## Computed values of band gap and maximum zone-centre phonon frequency without LO shift for crystals of space group Immm

Listed below are the band gap and maximum zone-centre phonon frequency without LO shift of 12 crystals of space group Immm. None of the values is taken from experiment: each was calculated with r2SCAN, with the unnamed code used for the runs.

```
crystal    band gap (eV)  max. phonon at Γ, no LO shift (cm⁻¹)
Si3GeO8              4.9                                 937.8
SrCa2O3              3.4                                 539.5
ZrHf2TiO8            3.0                                 801.9
Hf2GeSnO8            2.7                                 802.4
Ti3SnO8              2.2                                 795.5
ZrTiSi2O8            1.8                                 883.5
Li2NiO2              1.2                                 635.0
Li2PdS2              0.9                                 466.0
SrCd2O3              0.5                                 560.0
Lu2YN3               0.3                                 520.9
SnPb2Se3             0.2                                 130.3
TiSi2                0.0                                 324.9
```

- The highest maximum zone-centre phonon frequency without LO shift in the table is found for Si3GeO8, at 937.8 cm⁻¹, and the lowest maximum zone-centre phonon frequency without LO shift for SnPb2Se3, at 130.3 cm⁻¹.
- A tendency can be seen in the table: where the band gap is larger, the maximum zone-centre phonon frequency without LO shift is usually higher too.
- If SrCa2O3 is compared with ZrTiSi2O8, the tendency is seen to be reversed. The band gap of SrCa2O3 (3.4 eV) is larger than that of ZrTiSi2O8 (1.8 eV), whereas its maximum zone-centre phonon frequency without LO shift (539.5 cm⁻¹) is lower than that of ZrTiSi2O8 (883.5 cm⁻¹).
- If the crystals that contain oxygen are taken separately, 8 in number, their mean maximum zone-centre phonon frequency without LO shift is found to be 744.5 cm⁻¹, compared with 360.5 cm⁻¹ for the remainder.